Calculated effective electron mass and formation energy for crystals that contain zinc

We use the unnamed code to calculate, with PBEsol, the effective electron mass and formation energy of 10 crystals that contain zinc. The table collects the results. The mean atomic mass does not come from the calculations. It follows from the formula.

| crystal | structure | electron mass (mₑ) | mean atomic mass (u) | formation energy (eV/atom) |
|---|---|---|---|---|
| ZnCd2Te3 | Cm | 0.1 | 112.2 | -0.378 |
| Zn6Te2Se3S | P1 | 0.1 | 76.4 | -0.437 |
| Zn5Cd2Se7 | R3m | 0.1 | 78.9 | -0.619 |
| Zn2Cd2SeS3 | P3m1 | 0.1 | 66.3 | -0.675 |
| Zn3Cd3Se2S4 | P3m1 | 0.1 | 68.3 | -0.669 |
| ZnGaIn3CdO8 | R3m | 0.2 | 51.4 | -1.569 |
| Mg2Zn3CdO6 | P31m | 0.2 | 37.8 | -1.785 |
| ScZn3InO6 | R3m | 0.2 | 41.1 | -1.938 |
| ZnSiN2 | Pna2_1 | 0.3 | 30.4 | -0.900 |
| ZnPbSeS | R3m | 0.5 | 95.9 | -0.459 |

The formation energy is highest for ZnCd2Te3 and lowest for ScZn3InO6: -0.378 eV/atom against -1.938 eV/atom. The mean atomic mass and the formation energy mostly go up together in this table. The tendency fails for ScZn3InO6 against ZnSiN2: the mean atomic mass of ScZn3InO6 is higher (41.1 u versus 30.4 u), and still its formation energy is lower (-1.938 eV/atom versus -0.900 eV/atom). On average, the formation energy is -1.764 eV/atom for the 3 crystals that contain oxygen and -0.591 eV/atom for the others.